Given below are mean nearest-neighbour distance and density of 8 crystals of space group Cmmm that contain zinc, as calculated with PBEsol using GPAW 26.7.0. The mean atomic mass is given by the chemical formula alone and was not calculated.

| crystal | mean nearest-neighbour distance (Å) | density (g/cm³) | mean atomic mass (u) |
|---|---|---|---|
| Mg3ZnS4 | 2.556 | 3.252 | 33 |
| Mg3ZnS2O2 | 2.243 | 3.542 | 29 |
| MgZnF4 | 1.998 | 4.077 | 28 |
| LiZn | 2.664 | 4.145 | 36 |
| ZnCd3S4 | 2.539 | 5.841 | 66 |
| Zn7SnSe4S4 | 2.570 | 5.917 | 64 |
| ZnCd3Te4 | 2.828 | 7.247 | 114 |
| Mn3Zn2Cd | 2.631 | 8.095 | 68 |

At 2.828 Å, the mean nearest-neighbour distance of ZnCd3Te4 is the largest in the table. The smallest is that of MgZnF4, at 1.998 Å. A larger mean nearest-neighbour distance mostly goes with a higher mean atomic mass here. Compare LiZn (mean nearest-neighbour distance 2.664 Å, mean atomic mass 36 u) with ZnCd3S4 (mean nearest-neighbour distance 2.539 Å, mean atomic mass 66 u). LiZn has the larger mean nearest-neighbour distance, yet the lower mean atomic mass.